**Change in volume per atom, distance to the site's neighbours, substitution energy and density of states near the Fermi level of arsenic-doped crystals**

All values in the table are calculated results: the change in volume per atom, distance to the site's neighbours, substitution energy and density of states near the Fermi level of 7 arsenic-doped crystals, obtained with r2SCAN in the unnamed plane-wave code.

| crystal | crystal structure | defect | change in volume (%) | mean distance to neighbours (Å) | substitution energy (eV) | DOS within 0.4 eV of the Fermi level (states/eV per atom) |
|---|---|---|---|---|---|---|
| Si6GeC5 | Cm | As-doped, cell of 36 atoms | 4.342 | 1.97 | 1.63 | 0.14 |
| Pd2Si | P-62m | As-doped, cell of 27 atoms | 1.094 | 2.66 | 0.61 | 0.19 |
| In | I4/mmm | As-doped, cell of 32 atoms | −0.731 | 3.27 | 0.41 | 0.40 |
| Ni2Pd2SiGe3 | Pm | As-doped, cell of 32 atoms | 0.928 | 2.58 | 0.40 | 0.34 |
| YPt2Ge2 | Cmme | As-doped, cell of 30 atoms | 0.369 | 2.52 | 0.27 | 0.47 |
| ZrPt3Si4 | Pm | As-doped, cell of 32 atoms | 0.987 | 2.77 | 0.16 | 0.43 |
| Nb3Si | Pm-3n | As-doped, cell of 32 atoms | 0.223 | 2.87 | −0.13 | 0.99 |

The largest distance to the site's neighbours we found belongs to As-doped In, at 3.27 Å. The smallest belongs to As-doped Si6GeC5, at 1.97 Å. Crystals with a larger distance to the site's neighbours mostly have a smaller change in volume per atom. This does not hold for As-doped Pd2Si and As-doped YPt2Ge2, though: the distance to the site's neighbours of As-doped Pd2Si is larger (2.66 Å compared with 2.52 Å), yet its change in volume per atom is larger than that of As-doped YPt2Ge2 (1.094 % compared with 0.369 %). We split the table into the 3 crystals that contain germanium and the others. The mean distance to the site's neighbours is 2.36 Å for the first group and 2.89 Å for the second.

The defect energies are for neutral defects, where atoms are exchanged with the pure elements.